## Effective hole mass, minimum direct gap and effective electron mass across a set of crystals of three elements

The workflow computed effective hole mass, minimum direct gap and effective electron mass for 7 crystals of three elements. It used vdW-DF as the method and SIESTA as the program. The results are collected in the following table. The crystal structures were relaxed beforehand with PBEsol. The chemical formula alone gives the mean atomic mass. It is listed for reference, not as a calculated result.

| crystal | hole mass (mₑ) | minimum direct gap (eV) | mean atomic mass (u) | electron mass (mₑ) |
|---|---|---|---|---|
| Na3LiS4 (P-6m2) | 0.946 | 1.337 | 25.52 | 0.49 |
| Si3SnO8 (P2/m) | 1.403 | 3.015 | 27.58 | 0.47 |
| MgSiO3 (C2/m) | 2.788 | 5.089 | 20.08 | 0.45 |
| Mg4ZnO5 (R-3m) | 1.212 | 3.803 | 24.26 | 0.39 |
| HfSnS4 (Imma) | 0.358 | 0.397 | 70.91 | 0.27 |
| ScInN2 (P3m1) | 1.049 | 0.719 | 46.95 | 0.22 |
| Zn4CdO5 (Cm) | 0.392 | 0.727 | 45.39 | 0.14 |

Of all crystals in the table, MgSiO3 has the largest minimum direct gap, with 5.089 eV. HfSnS4 has the smallest, with 0.397 eV. Sorting by mean atomic mass gives a rough picture of the minimum direct gap. Crystals with a higher mean atomic mass mostly have a smaller minimum direct gap. Si3SnO8 and Na3LiS4 are an example of an exception. Although the mean atomic mass of Si3SnO8 is higher, at 27.58 u against 25.52 u, its minimum direct gap is larger, at 3.015 eV against 1.337 eV. The 4 crystals that contain oxygen have a mean minimum direct gap of 3.159 eV. The other crystals have a mean minimum direct gap of 0.818 eV.